Band gaps of crystals that contain magnesium

For 16 crystals that contain magnesium, we compute the band gaps with optB88-vdW, using SIESTA, and collect the results in the table below. The calculations use crystal structures that we relax beforehand with PBE. The column for mean atomic mass needs no calculation, since the formula alone determines it.

```
crystal     structure  mean atomic mass (u)  band gap (eV)
MgCO3            R-3c                 16.86          4.987
MgSiN2         Pna2_1                 20.10          4.174
MgSnB2O6          R-3                 26.06          3.482
MgZnO2             Cm                 30.42          2.032
MgNb2O6       P-42_1m                 34.01          2.389
MgNb2O6      P4_2/mnm                 34.01          2.049
Mg2CdCo3O6       P3m1                 36.15          0.000
Mg2Zn3CdO6       P3m1                 37.76          1.314
MgRh2O4        spinel                 42.02          1.126
MgCuW2O8           P2                 48.63          0.000
MgAg        CsCl type                 66.09          0.000
Y4MgScFe2        R-3m                 67.07          0.000
Mg6Te5Se         P3m1                 71.90          2.115
Y4MgScRh2        R-3m                 78.84          0.000
Mg2CdAg3        P-3m1                 80.77          0.000
Y4MgScOs2        R-3m                100.67          0.000
```

The band gap and the mean atomic mass mostly move in opposite directions: a larger band gap usually comes with a lower mean atomic mass. Mg6Te5Se does not follow this trend. Its band gap is larger than that of Mg2CdCo3O6 (2.115 eV against 0.000 eV), but its mean atomic mass is higher (71.90 u against 36.15 u). For the band gap, we find a mean of 0.000 eV among the 3 crystals that contain yttrium and a mean of 1.821 eV among the others.